## Results for point defects in crystals that contain phosphorus: change in volume per atom and distance to the site's neighbours

In the table below are the change in volume per atom and distance to the site's neighbours of 6 point defects in crystals that contain phosphorus. These values were not taken from elsewhere but calculated by us with MACE-MPA-0 in MACE.

```
crystal,crystal structure,defect,change in volume (%),mean distance to neighbours (Å)
In3AsP2,Pmm2,"Sn-doped, cell of 24 atoms",2.519,2.770
InBP2,R3m,25% Zn,-4.802,2.377
MoP,P6_3/mmc,25% C,-7.256,2.242
BeGeP2,I-42d,"Al-doped, cell of 32 atoms",1.622,2.352
Al4As3P,Pmm2,6.25% Pb,1.528,2.707
In2SbP,R3m,25% Si,-0.116,2.605
```

Among these crystals, Sn-doped In3AsP2 has the largest distance to the site's neighbours, at 2.770 Å, while MoP with 25% C has the smallest, at 2.242 Å. In most cases, the crystals whose distance to the site's neighbours is larger are also those whose change in volume per atom is larger. This tendency does not hold everywhere. In2SbP with 25% Si has a larger distance to the site's neighbours than Al-doped BeGeP2 (2.605 Å against 2.352 Å), yet its change in volume per atom of −0.116 % is smaller than the 1.622 % of Al-doped BeGeP2.